# On the densities of states near the Fermi level of crystals of space group Cm

For 15 crystals of space group Cm, densities of states near the Fermi level were calculated with PBE in CP2K and are tabulated below. The geometries come from an earlier PBE+D3(BJ) relaxation. Unlike the other columns, the mean atomic mass follows from the formula alone.

| crystal | mean atomic mass (u) | DOS within 0.2 eV of the Fermi level (states/eV per atom) |
|---|---|---|
| ReMoSe2S2 | 84.0 | 0.416 |
| ReMo2S6 | 63.4 | 0.490 |
| TaMoSe4 | 98.8 | 0.526 |
| Nb2AsPS6 | 48.4 | 0.400 |
| ReMoS4 | 68.4 | 0.439 |
| ZrHf2Te3Se3 | 118.7 | 0.200 |
| NbWS4 | 67.5 | 0.447 |
| Pt3TeSe4S | 117.9 | 0.440 |
| TaBiSe2S2 | 102.0 | 0.270 |
| Hf2TaSeS5 | 86.4 | 0.293 |
| NbCrS4 | 45.5 | 0.428 |
| ReMoSe4 | 99.7 | 0.410 |
| ZrHfVTe6 | 120.7 | 0.550 |
| V2AsPS6 | 40.0 | 0.512 |
| TaNbPdS6 | 63.6 | 0.153 |

Across these crystals, the density of states near the Fermi level says little about the mean atomic mass. Mean density of states near the Fermi level: 0.310 states/eV per atom for the 4 crystals that contain tantalum, 0.430 states/eV per atom for the others. With almost equal densities of states near the Fermi level of 0.447 states/eV per atom and 0.440 states/eV per atom, NbWS4 and Pt3TeSe4S still differ clearly in mean atomic mass: 67.5 u against 117.9 u.